Computed Fermi velocity and density of states near the Fermi level for a set of crystals of the CdI2 type

We calculated the Fermi velocity and density of states near the Fermi level of 9 crystals of the CdI2 type with PBE in FLEUR MaX-R8.1. The results are collected in the table below. Before these calculations, the structures had been relaxed with PBE+D3(BJ), which is a different method. The mean atomic mass follows from the chemical formula alone, so it is not a calculated result.

```
crystal  mean atomic mass (u)  mean Fermi velocity (×10⁵ m/s)  DOS within 0.2 eV of the Fermi level (states/eV per atom)
TiS2                     37.3                             3.4                                                      0.178
TiSe2                    68.6                             4.2                                                      0.311
PtSe2                   117.7                             4.6                                                      0.233
TiTe2                   101.0                             4.6                                                      0.472
NbS2                     52.3                             4.9                                                      0.540
HfTe2                   144.6                             5.1                                                      0.296
ZrTe2                   115.5                             5.3                                                      0.337
TaSe2                   113.0                             5.7                                                      0.482
PtTe2                   150.1                             6.0                                                      0.420
```

The mean atomic mass and the Fermi velocity tend to rise together: a higher mean atomic mass usually goes with a higher Fermi velocity. The tendency does not hold for PtSe2 and TaSe2. For PtSe2, the mean atomic mass is 117.7 u and the Fermi velocity is 4.6 ×10⁵ m/s. For TaSe2, they are 113.0 u and 5.7 ×10⁵ m/s. So PtSe2 has the higher mean atomic mass but the lower Fermi velocity. Consider the series TiS2 3.4 ×10⁵ m/s, TiSe2 4.2 ×10⁵ m/s, TiTe2 4.6 ×10⁵ m/s. One element is replaced by the next one down the same group, and each time the Fermi velocity increases.